The table below lists the degree of spin polarisation near the Fermi level and maximum atomic spin moment of 6 crystals of four elements, all calculated with LDA in PySCF. The crystal structures used here had been relaxed beforehand with another method, PBEsol.

| crystal | degree of spin polarisation (%) | max. spin moment of an atom (μB) |
|---|---|---|
| TiSiSnC (Pmm2) | 2.64 | 0.73 |
| FeSbTe2S2 (P-6m2) | 12.55 | 1.59 |
| MnCoNiPt (Pmmm) | 16.79 | 3.10 |
| MnCoCuPt (Pmmm) | 18.57 | 3.51 |
| Ba2MnFeO6 (P4/mmm) | 64.07 | 3.00 |
| TiVCrN3 (P3m1) | 7.65 | 2.28 |

If we order the crystals by degree of spin polarisation near the Fermi level, the maximum atomic spin moment mostly increases along the list, so a higher degree of spin polarisation near the Fermi level tends to come with a larger maximum atomic spin moment. FeSbTe2S2 and TiVCrN3 go against this tendency. FeSbTe2S2 has the higher degree of spin polarisation near the Fermi level (12.55 % against 7.65 %), yet its maximum atomic spin moment is smaller: 1.59 μB against 2.28 μB. The degree of spin polarisation near the Fermi level is highest for Ba2MnFeO6, at 64.07 %, and lowest for TiSiSnC, at 2.64 %.